# A table of formation energy, minimum optical phonon frequency and maximum zone-centre phonon frequency without LO shift for crystals that contain barium

In this example, UPET and PET-MAD-S 1.6 were used to calculate the formation energy, minimum optical phonon frequency and maximum zone-centre phonon frequency without LO shift for 17 crystals that contain barium, and the results are collected in the table below.

```
crystal               formation energy (eV/atom)  min. optical phonon at Γ (cm⁻¹)  max. phonon at Γ, no LO shift (cm⁻¹)
Ba3Zr3Sn2C2 (P-4m2)                      -0.1101                             -351                                   608
Ba3WS6 (Fm-3m)                           -1.5361                             -113                                   462
BaHfSiCl (R3m)                           -0.8800                               61                                   301
BaCdSn2 (Amm2)                           -0.3442                               18                                   160
Ba2PdH6 (Cmce)                           -0.5552                               57                                  1788
Ba3Sn2Te7 (I4/mmm)                       -1.0321                              -32                                   196
BaLu2Ti (P-6m2)                           0.3292                               12                                   215
BaAs (P-6m2)                             -1.2839                               82                                   191
Ba3Mg2Zr3Sb10 (Amm2)                     -0.5979                              -28                                   259
BaTiF6 (P2/m)                            -3.4939                             -440                                   544
BaNa4N2 (I4_1/amd)                        0.0016                              -93                                   489
Ba2Ag2SeC (P-6m2)                        -0.1778                               26                                   199
BaAlCuH6 (F-43m)                         -0.1690                               59                                  1248
Ba3Zr2Te7 (I4/mmm)                       -1.4963                              -38                                   181
Ba4CdHgSn2 (R-3m)                        -0.6944                               32                                    98
BaNa4S2Br2 (P4/mmm)                      -1.6752                               22                                   303
BaZn2AsP (P4mm)                          -0.7287                               61                                   300
```

Looking down the column, BaLu2Ti has the highest formation energy in the table (0.3292 eV/atom), while BaTiF6 has the lowest (-3.4939 eV/atom). Next, look at formation energy against maximum zone-centre phonon frequency without LO shift. Here the values do not follow any clear pattern.

As a beginner, you may be surprised to see negative phonon frequencies in this table. They are how imaginary frequencies are written, and they show that the structure is not stable in this form.